**Computed band gap and mean nearest-neighbour distance for crystals that contain selenium**

Below are 11 crystals that contain selenium. For each one the table gives the band gap and mean nearest-neighbour distance, as calculated with optB88-vdW in VASP.

```
crystal            band gap (eV)  mean nearest-neighbour distance (Å)
PdSe2 (Pnnm)                0.00                               2.5248
SnPb5TeSe5 (P3m1)           0.34                               3.0964
Sn2TeSe (R-3m)              0.00                               3.0825
GeSeS (P3m1)                0.00                               2.5184
ThSe2 (Pnma)                0.67                               2.9979
SiSe2 (Ibam)                1.45                               2.3132
PtSe2 (Pnnm)                0.00                               2.5631
LiGaSe2 (P-4m2)             1.17                               2.4693
Ca2TeSe (P-6m2)             1.71                               3.0600
HfSe2 (P6_3/mmc)            0.00                               2.7061
GeSnSe4 (P2/m)              0.00                               2.6615
```

No clear pattern connects mean nearest-neighbour distance with band gap across the table. Sn2TeSe and Ca2TeSe have nearly the same mean nearest-neighbour distance (3.0825 Å and 3.0600 Å), but their band gap differs clearly: 0.00 eV against 1.71 eV. The table spans mean nearest-neighbour distance values from 2.3132 Å for SiSe2 up to 3.0964 Å for SnPb5TeSe5.